For 10 crystals of space group P6_3/m, I give the volume per atom and density below. These are calculated values, obtained with MACE-MPA-0+D3(BJ) as implemented in MACE.

| crystal | volume per atom (Å³) | density (g/cm³) |
|---|---|---|
| Si3N4 | 10.4 | 3.197 |
| SiP2O7 | 11.7 | 2.872 |
| Ge3N4 | 12.5 | 5.212 |
| Si3As2O9 | 13.8 | 3.245 |
| Si3Sb2O9 | 13.8 | 4.041 |
| Si3Bi2O9 | 13.9 | 5.533 |
| La2Si3O9 | 14.4 | 4.171 |
| Ge3Sb2O9 | 15.3 | 4.700 |
| Sn3N4 | 16.8 | 5.825 |
| NaMo3Se3 | 20.0 | 6.490 |

The volume per atom and the density tend to rise together in this table. La2Si3O9 and Ge3N4 do not fit the tendency. With 14.4 Å³ against 12.5 Å³, La2Si3O9 has the larger volume per atom, while its density of 4.171 g/cm³ is lower than the 5.212 g/cm³ of Ge3N4.

The tendency also fails for Ge3Sb2O9 and Si3Bi2O9. I get 15.3 Å³ and 13.9 Å³ for the volume per atom, so Ge3Sb2O9 has the larger volume per atom, but I get 4.700 g/cm³ and 5.533 g/cm³ for the density, so its density is lower. To get density in g/cm³, I take the mean atomic mass in u, divide it by the volume per atom in Å³, and multiply by 1.6605. For the 6 entries that contain silicon, the mean volume per atom comes to 13.0 Å³. For the others it is 16.1 Å³.